Below you find the minimum direct gaps of 11 crystals of space group I-4m2. None of these values were measured. They were calculated with HSE06@PBE in GPAW. All structures had been relaxed in advance. That relaxation used LDA, a different method. The mean atomic mass was not computed by the program. It is simply worked out from the formula.

| crystal | minimum direct gap (eV) | mean atomic mass (u) |
|---|---|---|
| HfSiGeSnO8 | 4.4 | 43.8 |
| Al2InSb2As | 1.1 | 81.2 |
| Al3As2P | 2.5 | 43.6 |
| ZrHfO4 | 6.3 | 55.6 |
| TaAlO4 | 4.4 | 45.3 |
| Al3AsP2 | 2.6 | 36.3 |
| ZrGeO4 | 5.4 | 38.0 |
| KGaF4 | 7.9 | 30.8 |
| Al2GaAs3 | 2.1 | 58.1 |
| In3AsP2 | 1.1 | 80.2 |
| ZrHfSiGeO8 | 7.1 | 41.5 |

Now compare the minimum direct gap with the mean atomic mass. Crystals with a larger minimum direct gap mostly have a lower mean atomic mass. This is a tendency, not a strict rule. Here is one exception. The minimum direct gap of ZrHfO4 is 6.3 eV, and that of Al3AsP2 is 2.6 eV. So ZrHfO4 has the larger minimum direct gap. But the mean atomic mass of ZrHfO4 is higher: 55.6 u, compared with 36.3 u for Al3AsP2.

One caution applies here. Some of these crystals exist only on paper. Calculations of this kind do not tell us whether all of them can be made.